## Results for tin-doped crystals: maximum gap near the Fermi level, change in volume per atom and distance to the site's neighbours

For 10 tin-doped crystals, the maximum gap near the Fermi level, change in volume per atom and distance to the site's neighbours were calculated with r2SCAN using VASP, and the results are collected in the table below.

| crystal | crystal structure | defect | max. gap near the Fermi level (eV) | change in volume (%) | mean distance to neighbours (Å) |
|---|---|---|---|---|---|
| Ba2ZrHfO6 | P4/mmm | Sn-doped, cell of 40 atoms | 3.88 | −0.260 | 2.085 |
| AlBO3 | R-3c | Sn-doped, cell of 40 atoms | 3.52 | 5.612 | 2.187 |
| AlN | wurtzite | Sn-doped, cell of 48 atoms | 3.40 | 2.376 | 2.158 |
| BiVO4 | I4_1/a | Sn-doped, cell of 24 atoms | 1.32 | −2.603 | 2.362 |
| ZrCoSb | half-Heusler | Sn-doped, cell of 24 atoms | 1.08 | 0.310 | 2.654 |
| AlGa4As5 | I-4 | Sn-doped, cell of 30 atoms | 1.01 | 1.791 | 2.576 |
| Sc3AlN4 | R-3m | Sn-doped, cell of 32 atoms | 0.75 | 2.129 | 2.193 |
| In4AsP3 | P-43m | Sn-doped, cell of 32 atoms | 0.48 | 1.463 | 2.727 |
| In5As2P3 | Imm2 | Sn-doped, cell of 30 atoms | 0.44 | 1.144 | 2.632 |
| HgTe | zinc blende | Sn-doped, cell of 32 atoms | 0.21 | −0.371 | 2.717 |

In terms of maximum gap near the Fermi level, the extremes are Sn-doped Ba2ZrHfO6 (3.88 eV) and Sn-doped HgTe (0.21 eV). The maximum gap near the Fermi level and the distance to the site's neighbours broadly move in opposite directions: crystals with a larger maximum gap near the Fermi level mostly show a smaller distance to the site's neighbours. The tendency does not hold for Sn-doped ZrCoSb and Sn-doped Sc3AlN4. The maximum gap near the Fermi level is 1.08 eV for Sn-doped ZrCoSb and 0.75 eV for Sn-doped Sc3AlN4, while the distance to the site's neighbours is 2.654 Å and 2.193 Å respectively, so the distance to the site's neighbours of Sn-doped ZrCoSb is larger. The 3 crystals that contain oxygen have a mean maximum gap near the Fermi level of 2.91 eV, compared with 1.05 eV for the rest.